The ionisation energy, electron affinity and band gap of films that contain silicon

The table below lists the ionisation energy, electron affinity and band gap of 8 films that contain silicon, all calculated with r2SCAN+rVV10 in VASP 6.6.1. The crystal structures used here had been relaxed beforehand with a different method, PBEsol.

\begin{tabular}{lrrrrr}
\hline
crystal & crystal structure & film & ionisation energy (eV) & electron affinity (eV) & band gap (eV) \\
\hline
SiSn(100) & Ama2 & 8.4 Å, H-capped & 4.765 & 3.5 & 1.240 \\
SiGe(110) & zinc blende & 9.8 Å, H-capped & 4.650 & 3.4 & 1.275 \\
Si2GeSn(11-20) & R3m & 8.2 Å, H-capped & 4.721 & 3.3 & 1.396 \\
SnSiO4(100) & P-42\_1m & 6.7 Å & 8.105 & 5.7 & 2.434 \\
SiGeO4(010) & Cmmm & 15.3 Å & 8.037 & 5.4 & 2.686 \\
Si7Se2O12(0001) & – & 13 Å, Se at the surface & 6.782 & 3.9 & 2.896 \\
SiO2(0001) & – & 13 Å, O at the surface & 8.731 & 4.4 & 4.338 \\
HfSiO4(110) & I4\_1/amd & 11.6 Å & 8.291 & 3.2 & 5.120 \\
\hline
\end{tabular}

As a rule of thumb, the band gap follows the ionisation energy here. A crystal whose ionisation energy is higher mostly has a band gap that is larger. The tendency does not hold everywhere. Compared with Si7Se2O12(0001), SnSiO4(100) has a higher ionisation energy (8.105 eV against 6.782 eV) but a smaller band gap (2.434 eV against 2.896 eV). No crystal here exceeds HfSiO4(110) in band gap, which reaches 5.120 eV, and none falls below SiSn(100), at 1.240 eV. Of the crystals in the table, 5 contain oxygen. Their mean band gap is 3.495 eV, against 1.304 eV for the others.